In the table that follows, 18 crystals that contain tellurium are listed together with their density, minimum direct gap and mean nearest-neighbour distance, as calculated with rev-vdW-DF2 in VASP. Unlike the other quantities, the mean atomic mass follows from the formula and is not a calculated result.

| crystal | structure | density (g/cm³) | minimum direct gap (eV) | mean atomic mass (u) | mean nearest-neighbour distance (Å) |
|---|---|---|---|---|---|
| Pb2TeSe | R-3m | 8.1 | 0.546 | 155.2 | 3.13 |
| SnTe | P6_3/mmc | 5.1 | 0.447 | 123.2 | 3.11 |
| Bi3SbTe6 | Pm | 7.3 | 0.199 | 151.4 | 3.09 |
| Pb8TeSe5S2 | Pm | 8.0 | 0.246 | 140.3 | 3.03 |
| ScSnSbTe4 | R3m | 6.0 | 0.495 | 113.7 | 2.99 |
| Sc2GeSb2Te7 | P3m1 | 5.9 | 0.524 | 108.3 | 2.94 |
| BiSbTeSe2 | P2/m | 6.9 | 0.327 | 123.3 | 2.91 |
| GeTe | wurtzite | 4.9 | 0.974 | 100.1 | 2.82 |
| WMo2Te6 | P3m1 | 8.2 | 0.960 | 126.8 | 2.73 |
| W3Te4Se2 | P3m1 | 9.2 | 0.468 | 135.5 | 2.68 |
| Ge7SnTe3Se5 | Pm | 5.7 | 0.600 | 87.8 | 2.66 |
| WMo3Te3Se5 | P3m1 | 7.8 | 0.675 | 104.1 | 2.59 |
| W2Mo2TeSe7 | Pm | 8.1 | 1.198 | 103.3 | 2.56 |
| Ge8TeSe4S3 | Pm | 5.0 | 0.709 | 70.0 | 2.53 |
| Ga8Te3Se5 | P3m1 | 5.1 | 0.267 | 83.5 | 2.51 |
| BeTe | P-3m1 | 4.9 | 2.571 | 68.3 | 2.46 |
| Ga2TeS2 | I4_1md | 4.3 | 2.052 | 66.2 | 2.36 |
| Te2C | Pbcn | 4.4 | 0.719 | 89.1 | 1.93 |

Of all entries, the mean nearest-neighbour distance of Pb2TeSe is the largest, with 3.13 Å. The mean nearest-neighbour distance of Te2C is the smallest, with 1.93 Å. The mean atomic mass tends to be higher where the mean nearest-neighbour distance is larger. The tendency does not hold for ScSnSbTe4 and W3Te4Se2. Here ScSnSbTe4 has the larger mean nearest-neighbour distance (2.99 Å, against 2.68 Å for W3Te4Se2), but its mean atomic mass, 113.7 u, is lower than the 135.5 u found for W3Te4Se2. Another deviation is observed for Sc2GeSb2Te7 and WMo2Te6. Of the two, the larger mean nearest-neighbour distance belongs to Sc2GeSb2Te7, at 2.94 Å against 2.73 Å, whereas the mean atomic mass of Sc2GeSb2Te7 is lower, at 108.3 u against 126.8 u. For W3Te4Se2 and Ge7SnTe3Se5 the mean nearest-neighbour distance is practically the same, 2.68 Å against 2.66 Å. The mean atomic mass, however, is 135.5 u in the one case and 87.8 u in the other.